## Computed maximum atomic spin moment and band gap on the k-point mesh for crystals that contain iron

For this table we took 8 crystals that contain iron and ran r2SCAN calculations in VASP to get their maximum atomic spin moment and band gap on the k-point mesh. The geometries came from an earlier relaxation with PBE+U. Gaps under 0.1 eV are given as zero. Mean atomic mass was taken straight from the formula rather than from the calculations. Calculations like these did not tell us whether all of these crystals can be made, and some of them exist only on paper.

```
crystal               mean atomic mass (u)  max. spin moment of an atom (μB)  gap on the k-point mesh (eV)
Al2FeO4F (P1)                           24                               4.1                          1.69
Mg2Fe2SiO7 (P-42_1m)                    25                               4.0                          2.30
V2Al2Fe2O9 (P2)                         27                               4.1                          0.89
CsLi3Fe4F12 (Pm)                        30                               3.7                          1.25
Na2InFeF7 (Imma)                        32                               3.7                          0.35
Cr2Fe3NiO8 (C2/m)                       33                               3.9                          0.00
Ga2InFe3O9 (Cmcm)                       38                               4.0                          0.89
SrInFeF7 (C2/c)                         39                               3.7                          0.74
```

Looking down the band gap on the k-point mesh column, Mg2Fe2SiO7 came out on top with 2.30 eV, while Cr2Fe3NiO8 was at the other end with 0.00 eV. We saw band gap on the k-point mesh run against mean atomic mass in the main, so that a higher mean atomic mass usually went with a smaller band gap on the k-point mesh. Ga2InFe3O9 and Na2InFeF7 were among the cases that broke the trend. With 38 u, Ga2InFe3O9 had a mean atomic mass that was higher than the 32 u of Na2InFeF7, and still its band gap on the k-point mesh of 0.89 eV was larger than the 0.35 eV of Na2InFeF7.